Using the unnamed code with HSE06, the distance to the site's neighbours, change in volume per atom and gap between filled and empty levels were calculated for 11 point defects in crystals that contain gallium, and the results are collected in the table below.

| crystal | crystal structure | defect | mean distance to neighbours (Å) | change in volume (%) | gap between filled and empty levels (eV) |
|---|---|---|---|---|---|
| YGaO3 | P6_3cm | Se-doped, cell of 30 atoms | 2.285 | 5.4 | 3.548 |
| LaGaS2O | Pbcm | P-doped, cell of 40 atoms | 2.264 | 3.7 | 1.060 |
| GaP | zinc blende | 3.7% Bi | 2.594 | 1.7 | 2.033 |
| AgGaS2 | I-42d | In-doped, cell of 32 atoms | 2.460 | 1.7 | 2.124 |
| NbGaO4 | C2/m | 16.7% Zn | 2.133 | 1.3 | 1.788 |
| GaCd2AgTe4 | I-42m | In-doped, cell of 32 atoms | 2.795 | 1.3 | 1.307 |
| Ga2O3 | C2/m | Cu-doped, cell of 30 atoms | 1.861 | 0.1 | 1.779 |
| GaSb | zinc blende | Ir-doped, cell of 32 atoms | 2.535 | -0.4 | 0.000 |
| GaAgTe2 | I-42d | 6.25% As | 2.500 | -1.7 | 0.000 |
| GaN | rock salt | 12.5% Co | 2.057 | -2.2 | 1.542 |
| GaCuSe2 | I-42d | C-doped, cell of 40 atoms | 1.963 | -3.1 | 0.324 |

When the crystals are compared, those with a larger gap between filled and empty levels usually also show a larger change in volume per atom, though there may be exceptions. NbGaO4 with 16.7% Zn departs from this tendency: its gap between filled and empty levels is larger than that of P-doped LaGaS2O (1.788 eV against 1.060 eV), yet its change in volume per atom is smaller (1.3 % against 3.7 %).